Listed below are the calculated longitudinal speed of sound and basal-plane lattice thermal conductivity at 300 K of 6 crystals that contain aluminium. All values come from PET-OMat-S calculations carried out in UPET.

| crystal | structure | longitudinal speed of sound (km/s) | basal-plane lattice thermal conductivity at 300 K (W/(m K)) |
|---|---|---|---|
| Al4CdAs4S | R3m | 5.35 | 21.4 |
| Al4SbAs2P | R3m | 5.64 | 32.6 |
| LaAlO3 | R-3c | 7.24 | 6.2 |
| AlGa2Sb2P | P3m1 | 4.58 | 16.6 |
| ScAlN2 | P-4m2 | 8.54 | 99.4 |
| ScAlN2 | P3m1 | 8.51 | 60.7 |

Crystals with a higher basal-plane lattice thermal conductivity at 300 K tend to have a higher longitudinal speed of sound as well. The tendency does not hold for every pair. For Al4CdAs4S, the basal-plane lattice thermal conductivity at 300 K is higher than for LaAlO3 (21.4 W/(m K) and 6.2 W/(m K)), but the longitudinal speed of sound is lower (5.35 km/s and 7.24 km/s). The highest longitudinal speed of sound in the table belongs to ScAlN2 (P-4m2), at 8.54 km/s, and the lowest to AlGa2Sb2P, at 4.58 km/s.